Computed Young's modulus, transverse speed of sound and longitudinal speed of sound for crystals that contain platinum

Table 1 lists the Young's modulus, transverse speed of sound and longitudinal speed of sound of 11 crystals that contain platinum. I calculated all values with MACE-MPA-0 in MACE.

```
crystal        structure  Young's modulus (GPa)  transverse speed of sound (km/s)  longitudinal speed of sound (km/s)
Fe2Ni2Pt              Cm                 181.12                               2.5                               4.959
MnFeNi5Pt           Imma                 258.22                               3.1                               5.710
TiPt7Si8              Pm                 170.39                               2.4                               4.863
CuPtMo6             Pm-3                 224.38                               2.7                               6.016
CoPt                R-3m                 278.54                               2.6                               4.967
Ta3Pt              Pm-3n                 282.92                               2.4                               4.982
Ti5Ni4Pt4Ge3          Pm                 103.34                               1.9                               4.273
NiAgPt2Si4            Pm                 119.04                               2.2                               4.585
Mn5Co3NiPt          P4mm                 214.14                               3.0                               5.561
Co2NiPt              R3m                 253.87                               2.8                               5.249
ZnPt3         Cu3Au type                 176.82                               1.9                               4.020
```

The calculated Young's modulus is lowest for Ti5Ni4Pt4Ge3, with 103.34 GPa, and highest for Ta3Pt, with 282.92 GPa. On the whole, the Young's modulus rises with the longitudinal speed of sound: where the longitudinal speed of sound is higher, the Young's modulus is mostly higher too.

An exception is CuPtMo6: its longitudinal speed of sound of 6.016 km/s is higher than that of Ta3Pt (4.982 km/s), but its Young's modulus is lower, 224.38 GPa compared with 282.92 GPa. Although the longitudinal speed of sound is almost equal for Fe2Ni2Pt (4.959 km/s) and Ta3Pt (4.982 km/s), the Young's modulus is 181.12 GPa for the former and 282.92 GPa for the latter.